### A table of band gaps for crystals of space group Pm that contain nitrogen

The following table collects band gaps for 11 crystals of space group Pm that contain nitrogen. These are calculated values, obtained with PW91 using FLEUR. The crystal structures were relaxed beforehand with PBEsol, a different method from the one used for these values. We should keep in mind that the mean atomic mass is taken from the formula. It is not a calculated result.

<table>
<tr><th>crystal</th><th>mean atomic mass (u)</th><th>band gap (eV)</th></tr>
<tr><td>Al2GaBN4</td><td>23.8</td><td>3.7</td></tr>
<tr><td>AlGa2BN4</td><td>29.2</td><td>2.6</td></tr>
<tr><td>Ga3AlN4</td><td>36.5</td><td>2.4</td></tr>
<tr><td>YScAl4N6</td><td>27.2</td><td>1.3</td></tr>
<tr><td>AlGaIn2N4</td><td>47.8</td><td>1.0</td></tr>
<tr><td>YSc4AlN6</td><td>31.6</td><td>0.2</td></tr>
<tr><td>Al2Ga2AsPN2</td><td>40.9</td><td>0.0</td></tr>
<tr><td>Zr2Hf4C5N</td><td>80.9</td><td>0.0</td></tr>
<tr><td>ZrHf2CN2</td><td>81.4</td><td>0.0</td></tr>
<tr><td>Ga4AsPN2</td><td>51.6</td><td>0.0</td></tr>
<tr><td>Al4AsPN2</td><td>30.2</td><td>0.0</td></tr>
</table>

If we take the 3 crystals that contain phosphorus, their mean band gap is 0.0 eV. For the remaining crystals it is 1.4 eV. There is a tendency in the table for the band gap to be smaller where the mean atomic mass is higher. AlGaIn2N4 and Al4AsPN2 are one example that goes against this tendency. AlGaIn2N4 has the higher mean atomic mass (47.8 u against 30.2 u), but its band gap is larger: 1.0 eV against 0.0 eV.

Whether all of these crystals can be made is a question that calculations of this kind leave open, and some of them exist only on paper.